Using VASP at the PBEsol level, the mean nearest-neighbour distance and density of states near the Fermi level were obtained for 9 crystals of space group Pmm2. They are listed below. The mean atomic mass is not a calculated result. It follows from the formula.

| crystal | mean atomic mass (u) | mean nearest-neighbour distance (Å) | DOS within 0.2 eV of the Fermi level (states/eV per atom) |
|---|---|---|---|
| Ag3Au3Bi2 | 166.56 | 2.8670 | 0.35 |
| Hg3SbP | 150.90 | 2.7178 | 0.35 |
| Ru5Re3 | 133.00 | 2.6586 | 0.75 |
| InNiCuSn | 88.94 | 2.6006 | 0.34 |
| Co3IrMo4 | 94.10 | 2.5979 | 0.92 |
| Ti3Ir2W3 | 134.95 | 2.5321 | 0.62 |
| Al4Ni2RhIr | 65.06 | 2.4983 | 0.40 |
| MnFeCoNi | 57.10 | 2.4419 | 1.22 |
| TaNbSiC | 78.49 | 2.3451 | 0.57 |

Where the mean atomic mass is higher, the mean nearest-neighbour distance is mostly larger too. Compare Ti3Ir2W3 with InNiCuSn: the mean atomic mass is 134.95 u and 88.94 u respectively, so Ti3Ir2W3 has the higher mean atomic mass, yet its mean nearest-neighbour distance is smaller (2.5321 Å against 2.6006 Å). The largest mean nearest-neighbour distance belongs to Ag3Au3Bi2 (2.8670 Å) and the smallest to TaNbSiC (2.3451 Å).